## The electron affinity and band gap of films that contain oxygen

The 17 films that contain oxygen in the table below were calculated with PBEsol in VASP, and for each we give the electron affinity and band gap. The geometries used throughout were relaxed beforehand with PBE, a different method from the one used for the properties.

\begin{tabular}{lrrrr}
\hline
crystal & crystal structure & film & electron affinity (eV) & band gap (eV) \\
\hline
HfSiO4(110) & F-43m & 5.8 Å & 3.185 & 4.561 \\
TiO2(101) & rutile & 12.5 Å & 4.760 & 1.875 \\
ZrHfO4(100) & I-4m2 & 6.0 Å & 2.941 & 3.577 \\
ZnO(11-20) & wurtzite & 9.9 Å & 4.984 & 1.177 \\
ScNbO4(001) & I4\_1/a & 10.6 Å & 4.388 & 3.261 \\
MgZnO2(010) & C2/m & 7.6 Å & 4.135 & 0.746 \\
SrTiO3(100) & I4/mcm & 11.1 Å & 3.760 & 2.460 \\
Bi2TeO2(101) & I4/mmm & 3.8 Å & 3.782 & 0.901 \\
LiTaO3(11-20) & R3c & 10.4 Å & 3.305 & 3.390 \\
SnSiO4(110) & I4\_1/amd & 4.6 Å & 6.210 & 1.704 \\
SiGeO4(010) & P2\_12\_12 & 4.7 Å & 4.278 & 3.496 \\
SnO2(0001) & P3\_221 & 10.6 Å & 5.770 & 1.735 \\
HfO2(010) & Pca2\_1 & 5.0 Å & 3.794 & 3.444 \\
Ta2O5(100) & Cmmm & 9.7 Å & 3.994 & 2.176 \\
Mg2Ti3O8(100) & C2/m & 14.6 Å & 3.271 & 2.556 \\
GeO2(001) & P4\_2/mnm & 8.7 Å & 6.663 & 0.408 \\
Al2O3(100) & C2/m & 5.8 Å & 2.962 & 4.079 \\
\hline
\end{tabular}

The electron affinity ranges from 2.941 eV for ZrHfO4(100) to 6.663 eV for GeO2(001). The electron affinity and the band gap largely run against each other here: a larger electron affinity usually comes with a smaller band gap. Compare ScNbO4(001) and Bi2TeO2(101). ScNbO4(001) has the larger electron affinity, 4.388 eV against 3.782 eV, yet the band gap of ScNbO4(001), at 3.261 eV, is larger than the 0.901 eV of Bi2TeO2(101). The mean electron affinity is 3.307 eV among the 3 entries that contain hafnium and 4.447 eV among those that do not. Bi2TeO2(101) and HfO2(010) have almost the same electron affinity (3.782 eV and 3.794 eV) but a clearly different band gap: 0.901 eV against 3.444 eV.